Density of states near the Fermi level and density of crystals that contain arsenic

Each of the 9 crystals that contain arsenic in the table has its density of states near the Fermi level and density listed, as calculated with revPBE+D3(BJ) in CP2K.

| crystal | structure | DOS within 0.2 eV of the Fermi level (states/eV per atom) | density (g/cm³) |
|---|---|---|---|
| InBAs2 | R3m | 0.1 | 5.6 |
| AlB2AsN2 | Cm | 0.1 | 2.8 |
| SiPbAs2 | R3m | 0.2 | 5.9 |
| GePbAs2 | R3m | 0.2 | 6.1 |
| Al2InAsN2 | P3m1 | 0.2 | 5.2 |
| Cs2LiAsBr6 | P4/mmm | 0.2 | 4.3 |
| InB2AsP2 | P3m1 | 0.3 | 4.9 |
| SrAg2As2 | P4/nmm | 0.3 | 7.1 |
| AlAs | rock salt | 0.4 | 4.9 |

The highest density in the table belongs to SrAg2As2, at 7.1 g/cm³. At the other end is AlB2AsN2, with 2.8 g/cm³. For these crystals, the density and the density of states near the Fermi level show no evident connection. For the 3 crystals that contain aluminium, the mean density is 4.3 g/cm³. For all other crystals it is 5.7 g/cm³.